# Calculated Poisson's ratio, mean nearest-neighbour distance and longitudinal speed of sound of crystals of space group R3

The following table gives the Poisson's ratio, mean nearest-neighbour distance and longitudinal speed of sound for 10 crystals of space group R3. Every entry is the result of a PBEsol calculation performed with Quantum ESPRESSO.

| crystal | Poisson's ratio | mean nearest-neighbour distance (Å) | longitudinal speed of sound (km/s) |
|---|---|---|---|
| Ba2SrAl3Ge3H3 | 0.1892 | 2.1378 | 4.79 |
| Ba3Al3SiGe2H3 | 0.1906 | 2.1454 | 4.84 |
| ZrTiCd2O6 | 0.3735 | 2.0267 | 5.70 |
| Y3GaO6 | 0.3225 | 2.0871 | 6.50 |
| MgCdGe2O6 | 0.3061 | 1.9320 | 6.67 |
| Co4Si3Ge | 0.2816 | 2.3120 | 7.13 |
| Zr3Si3N8 | 0.3026 | 1.8080 | 7.30 |
| Mg2TiSnO6 | 0.2853 | 1.9731 | 7.43 |
| Mg2TiGeO6 | 0.2811 | 1.8998 | 8.16 |
| Mg2TiSiO6 | 0.2686 | 1.8539 | 9.09 |

For these crystals, mean nearest-neighbour distance and Poisson's ratio seem to vary independently of one another. The series Mg2TiSiO6 0.2686, Mg2TiGeO6 0.2811, Mg2TiSnO6 0.2853 differs in a single element, taken from successive rows of one group, and the Poisson's ratio grows steadily along it. Whether all of these crystals can be synthesised is not something these calculations reveal, and some of them exist only on paper.